Calculations with PBEsol in GPAW gave the maximum atomic spin moment and gap between filled and empty levels shown here. The set covers 15 point defects in crystals that contain potassium.

```
crystal    crystal structure                                                                 defect  max. spin moment of an atom (μB)  gap between filled and empty levels (eV)
K3NaCr2O8              P-3m1                                                               4.17% Br                             0.789                                      0.00
K4NaCl5                 I4/m                                            K vacancy, cell of 29 atoms                             0.074                                      0.00
K2PdCl4               P4/mmm  K vacancy, +0.75% biaxial strain in the (001) plane, cell of 27 atoms                             0.132                                      0.00
CsKMnH6                F-43m                                             Cr-doped, cell of 36 atoms                             2.996                                      0.00
RbKTiCl6               F-43m                                      Rb interstitial, cell of 37 atoms                             0.213                                      0.00
K3SbSe4                  R3c                                              P-doped, cell of 32 atoms                             0.262                                      0.00
K2NiF4                I4/mmm                                           Ni vacancy, cell of 27 atoms                             1.226                                      0.04
K2MnS2                  Ibam                                                               12.5% Br                             3.999                                      0.14
KAlF4                 P4/mbm                                           Al vacancy, cell of 23 atoms                             0.618                                      0.51
K2AlF5                P4/mmm                                             Hg-doped, cell of 32 atoms                             0.307                                      0.57
K4PtGeF12              P-3m1                                       H interstitial, cell of 37 atoms                             0.641                                      0.71
KCrS2                   R-3m                                             Na-doped, cell of 28 atoms                             2.739                                      0.93
KMgF3       cubic perovskite                                            F vacancy, cell of 39 atoms                             0.039                                      0.99
RbKAl2F8                Cmmm                                           Al vacancy, cell of 23 atoms                             0.410                                      1.10
KIF4                  I4/mcm                                              S-doped, cell of 24 atoms                             0.404                                      1.29
```

Group 1: the 7 crystals that contain fluorine, mean gap between filled and empty levels 0.74 eV. Group 2: all others, mean gap between filled and empty levels 0.13 eV. The maximum atomic spin moment and the gap between filled and empty levels show no clear relation in this table.